Crystals of space group R3m: band gaps

Calculated values of the band gaps follow for 7 crystals of space group R3m. The method is EV93, and the program is VASP 6.6.1. The crystal structures had been relaxed with r2SCAN beforehand. Mean atomic masses are obtained from the formulas, independently of any calculation.

```
crystal      mean atomic mass (u)  band gap (eV)
Zn2CdHgSe4                     95          0.684
Zn2CdHgTe4                    119          0.703
MgAl2O4                        20          5.115
SiC                            20          2.212
Zn2CdHgS4                      72          1.275
MgCd4Te3Se2                   101          0.921
Ga2O3                          37          2.500
```

The band gap ranges from 0.684 eV for Zn2CdHgSe4 to 5.115 eV for MgAl2O4. A larger band gap generally goes with a lower mean atomic mass. An exception: Zn2CdHgTe4, with a larger band gap than Zn2CdHgSe4 (0.703 eV against 0.684 eV), has a mean atomic mass of 119 u, which is higher than the 95 u of Zn2CdHgSe4. Along Zn2CdHgS4 1.275 eV, Zn2CdHgSe4 0.684 eV, Zn2CdHgTe4 0.703 eV, one element is replaced by the next in its group, and the band gap rises at some steps and falls at others.